# Crystals of the CsCl type: density of states near the Fermi level and Fermi velocity

For 9 crystals of the CsCl type, the density of states near the Fermi level and Fermi velocity were calculated with r2SCAN, using GPAW 26.7.0, and are collected in the table that follows. Before these calculations, the structures were relaxed with a different method, PBEsol. The mean atomic mass requires no calculation of the kind described above, since it is fixed by the formula.

```
crystal  DOS within 0.2 eV of the Fermi level (states/eV per atom)  mean Fermi velocity (×10⁵ m/s)  mean atomic mass (u)
NiSi                                                          0.23                           7.309                    43
LiPb                                                          0.32                          14.998                   107
YIn                                                           0.43                           4.625                   102
ScNi                                                          0.64                           6.153                    52
YHg                                                           0.81                           4.503                   145
CoPt                                                          0.81                           4.579                   127
HfSn                                                          1.18                           3.724                   149
YMg                                                           1.18                           3.371                    57
NbRu                                                          1.47                           3.620                    97
```

The highest Fermi velocity in the table belongs to LiPb (14.998 ×10⁵ m/s), the lowest to YMg (3.371 ×10⁵ m/s). The Fermi velocity and the density of states near the Fermi level tend to move in opposite directions: where the Fermi velocity is higher, the density of states near the Fermi level is mostly lower. The tendency does not hold in every case. Compare LiPb and NiSi: the former has the higher Fermi velocity (14.998 ×10⁵ m/s against 7.309 ×10⁵ m/s), but its density of states near the Fermi level is higher (0.32 states/eV per atom against 0.23 states/eV per atom).